### Formation energy and lattice parameter c for a set of crystals of space group P6_3/mcm that contain aluminium

This table holds calculated values for 6 crystals of space group P6_3/mcm that contain aluminium. It gives their formation energy and lattice parameter c. PBEsol in VASP 6.6.1 was used.

```
crystal    formation energy (eV/atom)  c (Å)
Hf3Ta2Al3                      -0.310  5.370
Hf3Nb2Al3                      -0.334  5.278
Zr3Nb2Al3                      -0.373  5.261
Ti3Nb2Al3                      -0.217  5.165
Hf3V2Al3                       -0.278  5.090
Hf3Cr2Al3                      -0.195  5.030
```

The formation energy and the lattice parameter c tend to move in opposite directions. A higher formation energy mostly goes with a smaller lattice parameter c. The tendency does not hold for Hf3Ta2Al3 and Zr3Nb2Al3. The formation energy of Hf3Ta2Al3 is higher (-0.310 eV/atom, against -0.373 eV/atom for Zr3Nb2Al3). Its lattice parameter c is larger (5.370 Å, against 5.261 Å). The lattice parameter c is largest for Hf3Ta2Al3 (5.370 Å) and smallest for Hf3Cr2Al3 (5.030 Å).